# Calculated quasiparticle mass enhancement and Sommerfeld coefficient of crystals that contain vanadium

We computed the quasiparticle mass enhancement and Sommerfeld coefficient of 12 crystals that contain vanadium at the PBEsol+DMFT level in w2dynamics, and the table gathers the values. We used structures that had previously been relaxed with r2SCAN. DMFT describes the paramagnet at 600 K.

| crystal | mass enhancement | Sommerfeld coefficient γ (mJ/(K²·mol of atoms)) |
|---|---|---|
| V3MoSi2 (Fmm2) | 1.30 | 3.835 |
| HfTaVN3 (P-6) | 1.18 | 0.868 |
| V7Ir (I4/mmm) | 1.27 | 2.742 |
| V7Ru (I4/mmm) | 1.28 | 3.467 |
| V2InN (P6_3/mmc) | 1.38 | 2.387 |
| VMo (CsCl type) | 1.16 | 1.731 |
| HfV3N4 (Pm-3m) | 2.19 | 4.132 |
| TaVB2 (Amm2) | 1.12 | 0.763 |
| V2GeC (C2/m) | 1.23 | 2.580 |
| VRh (CsCl type) | 1.91 | 13.985 |
| HfTaVC3 (Imm2) | 1.20 | 1.093 |
| V4N5 (I4/m) | 1.28 | 1.347 |

On the whole, the quasiparticle mass enhancement rises with the Sommerfeld coefficient. One exception is given by V7Ru and V2InN: the Sommerfeld coefficient is larger for V7Ru (3.467 mJ/(K²·mol of atoms)) than for V2InN (2.387 mJ/(K²·mol of atoms)), while the quasiparticle mass enhancement is smaller for V7Ru (1.28) than for V2InN (1.38). The mean Sommerfeld coefficient is 0.908 mJ/(K²·mol of atoms) among the 3 entries that contain tantalum and 4.023 mJ/(K²·mol of atoms) among those that do not. The Sommerfeld coefficient is largest for VRh (13.985 mJ/(K²·mol of atoms)) and smallest for TaVB2 (0.763 mJ/(K²·mol of atoms)).